This table contains 17 crystals of two elements and their mean nearest-neighbour distance and density, each calculated with PBEsol in VASP 6.6.1.

```
crystal  structure  mean nearest-neighbour distance (Å)  density (g/cm³)
Hf3Pt4      I4/mmm                               2.7185             17.7
SiGe        P2_1/m                               2.3778              3.9
GaRu2       P6/mmm                               2.5322             10.7
Au2S3         Fdd2                               2.3457              8.1
Ni2Pd    CdI2 type                               2.4753             10.3
La5Si3      I4/mcm                               2.9710              6.1
MoF3          R-3c                               2.0340              4.3
CrW3         Fm-3m                               2.6716             17.1
FeP         I4/mmm                               2.3024              5.8
LuOs2     P6_3/mmc                               2.7254             18.1
CuIr          Cmmm                               2.5636             16.1
GaCo3     P6_3/mmc                               2.4834              9.3
GaSb          Immm                               2.8347              7.0
Na2In       I4/mcm                               3.1914              2.9
GaNi2     P6_3/mmc                               2.3611              9.1
Al13Os4       C2/m                               2.5454              7.1
In4Cu       I4_1/a                               2.7258              7.8
```

The mean nearest-neighbour distance ranges from 2.0340 Å for MoF3 to 3.1914 Å for Na2In. No consistent relation between the mean nearest-neighbour distance and the density is apparent here. CuIr and Al13Os4 have nearly the same mean nearest-neighbour distance (2.5636 Å and 2.5454 Å), but their density differs clearly: 16.1 g/cm³ against 7.1 g/cm³.